This page collects calculated density and net spin moment per atom for 11 crystals that contain chromium. The calculations used PBE in VASP.

```
crystal,density (g/cm³),net moment per atom (μB)
CrHg2O4 (I4/mmm),9.40,0.1
CrH2 (I4/mmm),5.05,0.0
LaYCr2O6 (R3),6.12,0.0
Cr3TlB4 (Pmmm),8.31,0.1
CrFeNi2P2 (P-62m),7.06,0.5
Cr3AlCd2S8 (R-3m),4.01,0.6
CrCu2SnS4 (I-42m),4.28,0.3
CrFeO3 (R32),5.22,0.0
LiCrO2 (C2/m),4.27,0.0
LiMg6CrO8 (P4/mmm),3.67,0.2
NaCrSe2 (R-3m),4.58,0.8
```

In these crystals, net spin moment per atom and density do not appear to be related in any clear way.